## Calculated volume per atom and formation energy of crystals that contain caesium

For 11 crystals that contain caesium, UPET calculations at the PET-MAD-S 1.6+D3(BJ) level give the volume per atom and formation energy shown below. Whether each of these crystals can be made is not shown by such calculations, and some are known only on paper.

| crystal | structure | volume per atom (Å³) | formation energy (eV/atom) |
|---|---|---|---|
| CsK2Bi | Heusler | 40.1 | -0.5740 |
| Cs3Rb2Ca2As3 | Imm2 | 37.2 | -0.7323 |
| Cs5Ca2As3 | I4/mmm | 38.4 | -0.7364 |
| CsRb4Ca2As3 | I4/mmm | 35.8 | -0.7445 |
| Cs2SnPbICl5 | Pmmm | 37.5 | -1.6617 |
| CsPbCl3 | cubic perovskite | 35.9 | -1.8273 |
| Cs2SnCl6 | Fm-3m | 30.6 | -1.8745 |
| CsHF2 | I4/mcm | 17.8 | -2.4550 |
| CsPbF3 | cubic perovskite | 22.3 | -2.7412 |
| CsScTl2F6 | I4/m | 19.8 | -3.1093 |
| CsRb2ScF6 | I4/m | 20.0 | -3.5796 |

As formation energy rises, volume per atom mostly rises too. Compare CsHF2 with CsRb2ScF6. With -2.4550 eV/atom, CsHF2 has the higher formation energy (against -3.5796 eV/atom), yet its volume per atom of 17.8 Å³ is smaller than the 20.0 Å³ of CsRb2ScF6. For the 4 crystals that contain fluorine, the mean formation energy comes to -2.9713 eV/atom. The remaining crystals give -1.1644 eV/atom. Formation energy ranges from -3.5796 eV/atom for CsRb2ScF6 to -0.5740 eV/atom for CsK2Bi.